### Poisson's ratio, shear modulus, transverse speed of sound and elastic constant C33 for a set of crystals that contain magnesium

The Poisson's ratio, shear modulus, transverse speed of sound and elastic constant C33 in the following table were computed in MACE with MACE-MPA-0+D3(BJ), for 17 crystals that contain magnesium.

```
crystal,structure,Poisson's ratio,shear modulus (GPa),transverse speed of sound (km/s),C33 (GPa)
MgSiO3,R32,0.26,125,5.71,438.5
Mg2SiGeO6,R3,0.25,113,5.09,332.9
Mg4Zn3O7,R-3m,0.28,89,4.23,319.2
Li2MgO2,P-3m1,0.21,84,5.54,194.0
MgTiO3,R3c,0.29,81,4.59,252.6
Mg3SeO6,R-3,0.27,77,4.40,232.7
MgSiO3,R-3c,0.27,57,4.27,156.6
Mg3Zn2Se5,I4/mmm,0.25,45,2.96,138.0
Mg2Zn5O7,R3m,0.36,42,2.96,226.1
CaMg2As2,P-3m1,0.23,38,3.29,97.8
Mg2TeSe,R-3m,0.25,36,2.78,109.7
CaMg2Sb2,P-3m1,0.24,27,2.60,73.6
CaMg2Bi2,P-3m1,0.26,23,1.99,68.2
MgZnSe2,R3m,0.34,21,2.21,98.6
LiMg2AlSe4,I-42m,0.32,19,2.33,64.8
Mg3ZnSe4,P3m1,0.34,18,2.21,90.7
Mg2AlAgSe4,I-42m,0.37,16,1.96,63.3
```

- Looking down the columns, the crystals with the higher elastic constant C33 usually also have the higher shear modulus.
- Mg3SeO6 and Li2MgO2 go against this. The elastic constant C33 of Mg3SeO6 is higher (232.7 GPa against 194.0 GPa), but its shear modulus is lower than that of Li2MgO2 (77 GPa against 84 GPa).
- On average, the elastic constant C33 is 269.1 GPa for the 8 crystals that contain oxygen and 89.4 GPa for the remaining ones.